Calculated minimum direct gap and electron affinity of sheets that contain tin

The table below lists the minimum direct gap and electron affinity of 6 sheets that contain tin, calculated with PBE+D3 in CP2K 2026.2.

```
crystal          form  minimum direct gap (eV)  electron affinity (eV)
SnSe2        3 layers                      0.9                   5.387
ZnSn2O3  single layer                      2.4                   2.728
BaSnF4   single layer                      4.5                   1.266
SnS2     single layer                      1.8                   5.586
SnO          4 layers                      1.8                   3.787
ZnSnBr6      3 layers                      1.7                   5.559
```

On the whole, the electron affinity runs against the minimum direct gap, with a larger minimum direct gap usually accompanied by a smaller electron affinity. For SnS2 and SnSe2, the tendency is reversed. Although SnS2 has the larger minimum direct gap (1.8 eV against 0.9 eV), its electron affinity of 5.586 eV is larger than that of SnSe2, 5.387 eV. The electron affinity ranges from 1.266 eV for BaSnF4 to 5.586 eV for SnS2.